## Elemental crystals and their Poisson's ratio, shear modulus, entropy at 298 K and mean nearest-neighbour distance

This table covers 12 elemental crystals. It shows the Poisson's ratio, shear modulus, entropy at 298 K and mean nearest-neighbour distance of each. The values were computed with r2SCAN, using VASP.

```
crystal,structure,Poisson's ratio,shear modulus (GPa),entropy at 298 K (J/(K·mol of atoms)),mean nearest-neighbour distance (Å)
Ir,fcc,0.2429,238,36,2.7239
Re,hcp,0.3030,180,37,2.7418
Rh,P6_3/mmc,0.2839,143,32,2.6911
Cu,R-3m,0.3413,58,32,2.5269
Ge,P4_32_12,0.1668,55,33,2.4870
Cu,P6_3/mmc,0.3493,54,32,2.5255
Si,Cmcm,0.2425,53,20,2.3404
Nb,Fd-3m,0.3749,49,34,2.8624
Ge,P4_2/mnm,0.2349,38,32,2.4572
Sn,Cmcm,0.2711,20,44,2.8279
Pb,fcc,0.3806,12,66,3.5332
Te,R-3,0.1670,10,50,2.8421
```

The highest entropy at 298 K belongs to Pb, with 66 J/(K·mol of atoms). The lowest belongs to Si, with 20 J/(K·mol of atoms). The mean nearest-neighbour distance mostly grows with the entropy at 298 K. A few crystals may break this pattern. An exception: Ge (P4_32_12) has an entropy at 298 K of 33 J/(K·mol of atoms), above the 32 J/(K·mol of atoms) of Rh. Its mean nearest-neighbour distance, 2.4870 Å, is smaller than the 2.6911 Å of Rh. Re and Nb likewise go against the tendency. The entropy at 298 K of Re (37 J/(K·mol of atoms)) is higher than that of Nb (34 J/(K·mol of atoms)). Even so, the mean nearest-neighbour distance of Re (2.7418 Å) is smaller than that of Nb (2.8624 Å).